**Ionisation energy, electron affinity and band gap across a set of films that contain indium**

This update covers 7 films that contain indium, with the ionisation energy, electron affinity and band gap of each calculated with LDA in GPAW. All geometries come from an earlier relaxation with PBE.

| crystal | crystal structure | film | ionisation energy (eV) | electron affinity (eV) | band gap (eV) |
|---|---|---|---|---|---|
| GaInP2(11-20) | R3m | 4.1 Å | 5.744 | 3.929 | 1.8 |
| InAlSb2(11-20) | R3m | 9.1 Å | 4.822 | 3.959 | 0.9 |
| AlInP2(11-20) | R3m | 8.1 Å | 5.638 | 4.185 | 1.5 |
| InSb(11-20) | wurtzite | 7.0 Å | 5.002 | 4.280 | 0.7 |
| Ga2In2SbAsN2(11-20) | – | 7 Å, Sb at the surface | 4.556 | 4.351 | 0.2 |
| InTe(101) | I4/mcm | 11.0 Å | 4.929 | 4.499 | 0.4 |
| GaInAsN(11-20) | – | 7 Å, As at the surface | 4.749 | 4.526 | 0.2 |

Where the ionisation energy is higher, the band gap is usually larger too. InSb(11-20) and InAlSb2(11-20) go against this. The ionisation energy of InSb(11-20) is higher (5.002 eV versus 4.822 eV), but its band gap, 0.7 eV, is smaller than the 0.9 eV of InAlSb2(11-20).